Films that contain germanium and their band gap and ionisation energy

Each of the 9 films that contain germanium below appears with its band gap and ionisation energy, computed with PBEsol in VASP 6.6.1.

```
crystal	crystal structure	film	band gap (eV)	ionisation energy (eV)
Ge5C(100)	I-4m2	5.6 Å, H-capped	0.17	3.95
SiGe2Sn(10-10)	P6_3mc	10.7 Å, H-capped	0.38	4.35
SiGe2H(001)	–	10 Å, H-capped, H at the surface	0.86	4.55
Ge5Te3S2(010)	Cm	6.0 Å	0.51	4.77
GeSn(11-20)	wurtzite	4.3 Å, H-capped	2.36	5.32
MgGeN2(010)	Pna2_1	13.2 Å	2.22	5.53
TiGeO4(100)	Pmn2_1	7.3 Å	1.64	6.11
ZrGeO4(001)	I4_1/a	10.5 Å	3.86	7.53
SiGeO4(010)	Pc	10.2 Å	3.57	7.99
```

In general, a larger band gap goes with a higher ionisation energy in this table, though not in every case. This does not hold for GeSn(11-20) and TiGeO4(100). The band gap of GeSn(11-20) is larger (2.36 eV against 1.64 eV), while its ionisation energy is lower (5.32 eV against 6.11 eV).

For band gap, the extremes are ZrGeO4(001) with 3.86 eV and Ge5C(100) with 0.17 eV. A mean band gap of 3.02 eV holds for the 3 crystals that contain oxygen, against 1.08 eV for all others.